## Data set: crystals that contain indium and their densities of states near the Fermi level

Below are 10 crystals that contain indium. Their densities of states near the Fermi level were computed at the LDA level with FLEUR. The geometries used here come from an earlier relaxation with PBEsol. The mean atomic masses require no calculation. They are taken from the formulas.

| crystal | structure | mean atomic mass (u) | DOS within 0.2 eV of the Fermi level (states/eV per atom) |
|---|---|---|---|
| InNi2Cu | Amm2 | 73.9 | 0.46 |
| Nb2InC | P6_3/mmc | 78.2 | 0.44 |
| In2BiAs | P-4m2 | 128.4 | 0.42 |
| In5Te3S2 | I4/mmm | 102.1 | 0.40 |
| In2Ag | I4/mcm | 112.5 | 0.40 |
| ScTaInC | P-6m2 | 88.2 | 0.36 |
| In3Ni2 | P-3m1 | 92.4 | 0.34 |
| In2Cd3Pt3 | Pmm2 | 144.0 | 0.34 |
| Li2InSb | P4/mmm | 62.6 | 0.29 |
| In2SbP | R3m | 95.6 | 0.06 |

For InNi2Cu the density of states near the Fermi level is 0.46 states/eV per atom, the highest value in the table. For In2SbP it is 0.06 states/eV per atom, the lowest value. Does the mean atomic mass follow the density of states near the Fermi level? For these crystals, no clear pattern emerges.